Calculated density of states near the Fermi level and defect formation energy for 10 point defects in crystals that contain sulfur. Method: PBE+D3(BJ). Code: GPAW.

\begin{tabular}{lrrrr}
\hline
crystal & crystal structure & defect & DOS within 0.4 eV of the Fermi level (states/eV per atom) & defect formation energy (eV) \\
\hline
TaPt3Se7S & P3m1 & Pt vacancy (site 3 of 3), cell of 35 atoms & 0.475 & 2.99 \\
VWS4 & Amm2 & S-on-W antisite, −3\% biaxial strain in the (10-10) plane, cell of 24 atoms & 0.466 & 5.80 \\
NbWSe3S & P3m1 & Se-on-S antisite, cell of 24 atoms & 0.391 & 0.47 \\
TiMo3Te4S4 & P3m1 & Te-on-S antisite (site 1 of 4), cell of 36 atoms & 0.376 & 0.73 \\
TiMoS4 & P-6m2 & Mo-on-Ti antisite, cell of 24 atoms & 0.341 & 1.39 \\
NbVW2S8 & P3m1 & S vacancy (site 1 of 8), cell of 35 atoms & 0.328 & 3.63 \\
TiMoTeS3 & P3m1 & S vacancy (site 2 of 3), cell of 23 atoms & 0.325 & 1.78 \\
NbWS4 & P-6m2 & S vacancy (next to 3 Nb), cell of 23 atoms & 0.281 & 2.84 \\
TaMo3S8 & Pmm2 & O interstitial, cell of 25 atoms & 0.221 & 0.12 \\
TaWSe2S2 & P3m1 & Se-on-Ta antisite, cell of 24 atoms & 0.185 & 4.51 \\
\hline
\end{tabular}

Largest value of density of states near the Fermi level is for the Pt vacancy in TaPt3Se7S (0.475 states/eV per atom). Smallest is for the Se-on-Ta antisite in TaWSe2S2 (0.185 states/eV per atom). Density of states near the Fermi level and defect formation energy do not follow each other here in any clear way. The Pt vacancy in TaPt3Se7S and the S-on-W antisite in VWS4 barely differ in density of states near the Fermi level (0.475 states/eV per atom, 0.466 states/eV per atom). In defect formation energy they are well apart (2.99 eV, 5.80 eV).